### Calculated values of band gaps across crystals of space group R-3m that contain nitrogen

The table below lists the band gaps of 16 crystals of space group R-3m that contain nitrogen, calculated with LDA in GPAW. The geometries used here were obtained from an earlier relaxation with PBEsol. The calculations do not produce the mean atomic mass, which is determined by the formula of each crystal.

| crystal | mean atomic mass (u) | band gap (eV) |
|---|---|---|
| AlWN2 | 60 | 0.00 |
| AlMoN2 | 38 | 0.00 |
| Ca2N | 31 | 0.00 |
| Zr3Sn3N8 | 53 | 0.00 |
| GaInN2 | 53 | 0.35 |
| ZnGeN2 | 42 | 0.66 |
| Sc3In2N5 | 43 | 1.11 |
| ScGaN2 | 36 | 1.31 |
| ZrSi5N8 | 25 | 1.45 |
| HfSi5N8 | 31 | 1.71 |
| CdCN2 | 38 | 2.15 |
| ZnSiN2 | 30 | 2.15 |
| Si5GeN8 | 23 | 2.33 |
| Si5SnN8 | 27 | 2.40 |
| MgCN2 | 16 | 3.60 |
| KN3 | 20 | 4.01 |

Sorting the table by mean atomic mass shows the band gap generally decreasing, with some exceptions. For Sc3In2N5 and Ca2N the pattern is reversed: Sc3In2N5 has the higher mean atomic mass (43 u vs 31 u) but the larger band gap (1.11 eV vs 0.00 eV).